# Crystals of space group Pmm2: volume per atom, density and formation energy

The table lists the volume per atom, density and formation energy of 9 crystals of space group Pmm2, all calculated with SevenNet-l3i5+D3(BJ) in SevenNet 0.13.0.

```
crystal,volume per atom (Å³),density (g/cm³),formation energy (eV/atom)
GaInSbAs,28.58,5.537,-0.126
ZrHf3S8,20.16,6.061,-1.486
MgSn5O6,17.51,5.642,-1.510
MgSnO2,16.47,4.410,-1.807
CdSnO2,15.76,6.930,-1.062
SrHf2PbO6,14.16,8.767,-3.043
Zr2AlAgO6,13.48,5.090,-2.507
LiZr2AlO6,12.94,4.010,-2.795
Si3SnO8,8.99,5.093,-2.342
```

Of the crystals in the table, GaInSbAs has the highest formation energy, at -0.126 eV/atom, and SrHf2PbO6 the lowest, at -3.043 eV/atom. Sorting the table by formation energy shows the volume per atom increasing for the most part. A departure from this is found for Si3SnO8 and SrHf2PbO6. Although the formation energy of Si3SnO8 is higher (-2.342 eV/atom versus -3.043 eV/atom), its volume per atom is smaller (8.99 Å³ versus 14.16 Å³).